The calculations used PBEsol in VASP 6.6.1 and cover 10 crystals of space group P-3m1 that contain nitrogen. For each, the table gives the density of states near the Fermi level and lattice parameter a.

```
crystal,DOS within 0.2 eV of the Fermi level (states/eV per atom),a (Å)
HfTiN2,0.42,3.038
Hf2CN,0.29,3.164
Hf4Al2CN,0.35,3.206
Zr3C2N,0.18,3.279
Nb2CN,0.43,3.013
Cr4Sn2CN,0.88,3.044
TiNbN2,0.69,2.910
YSc2N3,0.03,3.256
HfTa2CN2,0.35,3.145
Zr2RuN3,0.32,3.261
```

In most cases, the crystals with the higher density of states near the Fermi level have the smaller lattice parameter a. Cr4Sn2CN and Nb2CN run against this tendency. Cr4Sn2CN has the higher density of states near the Fermi level of the two (0.88 states/eV per atom against 0.43 states/eV per atom), yet its lattice parameter a is larger (3.044 Å against 3.013 Å). The density of states near the Fermi level is highest for Cr4Sn2CN and lowest for YSc2N3.